The table gives Young's modulus and density of states near the Fermi level for 8 crystals of space group P6_3/mmc, calculated with r2SCAN+D3(BJ) in VASP. Mean atomic mass is not a calculated result. It follows from the formula.

```
crystal  Young's modulus (GPa)  DOS within 0.2 eV of the Fermi level (states/eV per atom)  mean atomic mass (u)
NbTe2                     52.6                                                        1.0                   116
RuSe2                     55.5                                                        0.8                    86
RuS2                      66.6                                                        0.8                    55
Al                       111.9                                                        0.4                    27
TiTe2                     44.8                                                        0.4                   101
TiSe2                     52.8                                                        0.3                    69
TiS2                      59.9                                                        0.2                    37
HfTe2                     43.7                                                        0.2                   145
```

Broadly, as the Young's modulus rises here, the mean atomic mass falls. NbTe2 and TiTe2 are an exception. The Young's modulus of NbTe2, 52.6 GPa, exceeds that of TiTe2, 44.8 GPa, yet the mean atomic mass of NbTe2 is higher: 116 u against 101 u. The Young's modulus decreases step by step in TiS2 59.9 GPa, TiSe2 52.8 GPa, TiTe2 44.8 GPa, a series in which one element descends one group.